Values of volume per atom and density obtained for crystals that contain zinc

The table below lists the volume per atom and density of 17 crystals that contain zinc, as calculated with PBEsol in VASP 6.6.1. The mean atomic mass given in the table was not a result of the calculations but followed from the chemical formula.

| crystal | volume per atom (Å³) | mean atomic mass (u) | density (g/cm³) |
|---|---|---|---|
| RbZnBr3 (P6_3/mmc) | 29.5 | 78.11 | 4.40 |
| ZnIn2TeSe3 (Cm) | 28.3 | 94.22 | 5.53 |
| Ca3Zn4Sb4 (Immm) | 23.7 | 78.98 | 5.54 |
| LaZnHg2 (Heusler) | 23.2 | 151.37 | 10.85 |
| ZnGeAsP (P-4) | 21.0 | 60.98 | 4.82 |
| TbZn2In (Heusler) | 19.3 | 101.13 | 8.71 |
| ZnAl3In (P-1) | 18.0 | 52.23 | 4.82 |
| Li2Zn2SbP (P-4m2) | 18.0 | 49.56 | 4.58 |
| Li3Zn (I4/mmm) | 15.9 | 21.55 | 2.25 |
| Zr2ZnPbO6 (P4/mmm) | 13.9 | 55.10 | 6.60 |
| MgZn3O4 (Cc) | 11.9 | 35.56 | 4.98 |
| ZnF2 (rutile) | 11.7 | 34.46 | 4.91 |
| TiZnO3 (C2/m) | 11.5 | 32.25 | 4.64 |
| MgZnF4 (I4_1md) | 11.3 | 27.61 | 4.06 |
| TiZnO3 (cubic perovskite) | 11.0 | 32.25 | 4.88 |
| Mn3ZnN (Pm-3m) | 10.4 | 48.84 | 7.78 |
| Zn2Ni6C (Fm-3m) | 10.4 | 54.99 | 8.77 |

A larger volume per atom was usually found in the crystals whose mean atomic mass was higher. Compared with Li3Zn, Zn2Ni6C had a higher mean atomic mass, 54.99 u against 21.55 u, and yet a smaller volume per atom, 10.4 Å³ against 15.9 Å³, contrary to the tendency. A mean volume per atom of 12.1 Å³ was found for the 4 crystals that contain oxygen, against 18.5 Å³ for the rest.